For 7 crystals of two elements we calculated the shear modulus and Poisson's ratio with PBE in the unnamed plane-wave code, and the results are gathered in the table below.

| crystal | structure | shear modulus (GPa) | Poisson's ratio |
|---|---|---|---|
| SiC | zinc blende | 186.2 | 0.16 |
| GeO2 | P3_121 | 25.8 | 0.22 |
| BaSi2 | P4_332 | 33.4 | 0.24 |
| HfO2 | rutile | 100.9 | 0.29 |
| ZrTa2 | Fmmm | 41.3 | 0.37 |
| VO2 | I4/mmm | 10.6 | 0.44 |
| Cu2O | Pn-3m | 8.4 | 0.46 |

Crystals with a higher shear modulus mostly have a lower Poisson's ratio, although the trend is not strict. One exception to this is HfO2, which has a higher shear modulus than GeO2 (100.9 GPa against 25.8 GPa), yet its Poisson's ratio of 0.29 is higher than the 0.22 of GeO2. The highest shear modulus in the table belongs to SiC (186.2 GPa), and the lowest to Cu2O (8.4 GPa).